Calculated mean nearest-neighbour distance and effective electron mass of crystals of space group Pnma

Table 1 gives calculated values of mean nearest-neighbour distance and effective electron mass for 6 crystals of space group Pnma. The calculations used PBE+D3 and were run in SIESTA. The mean atomic mass is included for reference. It is obtained from the formula rather than computed.

```
crystal  mean nearest-neighbour distance (Å)  mean atomic mass (u)  electron mass (mₑ)
BiSBr                                 2.8024                   107                0.38
CdSnO3                                2.1425                    56                0.13
SrSnO3                                2.1866                    51                0.43
ZnSnO3                                2.0446                    46                0.15
MgSnO3                                2.0718                    38                0.26
NaMgF3                                2.0773                    21                0.53
```

Across the table, the mean nearest-neighbour distance is largest for BiSBr and smallest for ZnSnO3. The two values are 2.8024 Å and 2.0446 Å. The data show a tendency for the mean nearest-neighbour distance and the mean atomic mass to move together. A crystal with a larger mean nearest-neighbour distance mostly has a higher mean atomic mass. One exception concerns NaMgF3 and ZnSnO3. Of the two, NaMgF3 has the larger mean nearest-neighbour distance, at 2.0773 Å compared with 2.0446 Å. Its mean atomic mass of 21 u is nevertheless lower than the 46 u found for ZnSnO3.